Calculated ionisation energy and electron affinity of sheets that contain selenium

Here are 12 sheets that contain selenium, each with its ionisation energy and electron affinity as calculated with LDA in CP2K. All structures had been relaxed with r2SCAN+D3(BJ) before these calculations.

```
crystal               form  ionisation energy (eV)  electron affinity (eV)
AlIn3Se4      single layer                     5.5                    3.93
Mo5Te2Se8         2 layers                     5.1                    3.95
GaSe              3 layers                     5.4                    4.20
MoSeS             4 layers                     5.2                    4.21
AgBiP2Se6         2 layers                     5.5                    4.30
Sb6Te7Se2     single layer                     5.3                    4.65
Bi2Sb2Te5Se   single layer                     5.4                    4.73
InSe              2 layers                     5.8                    4.85
ScSiSe3       single layer                     6.4                    5.13
ZrSeS             2 layers                     6.1                    5.58
ZrTi2Sn2Se10      2 layers                     5.7                    5.66
ZrSn3Se8      single layer                     6.1                    6.04
```

- As a rule, a higher ionisation energy comes with a larger electron affinity here, with some exceptions.
- AlIn3Se4 and Sb6Te7Se2 are an exception. AlIn3Se4 has a higher ionisation energy than Sb6Te7Se2 (5.5 eV and 5.3 eV), but a smaller electron affinity (3.93 eV and 4.65 eV).
- Likewise, AgBiP2Se6 has a higher ionisation energy than Bi2Sb2Te5Se, at 5.5 eV against 5.4 eV, and still a smaller electron affinity, at 4.30 eV against 4.73 eV.
- ZrSn3Se8 has the largest electron affinity in the table, at 6.04 eV. AlIn3Se4 has the smallest electron affinity, at 3.93 eV.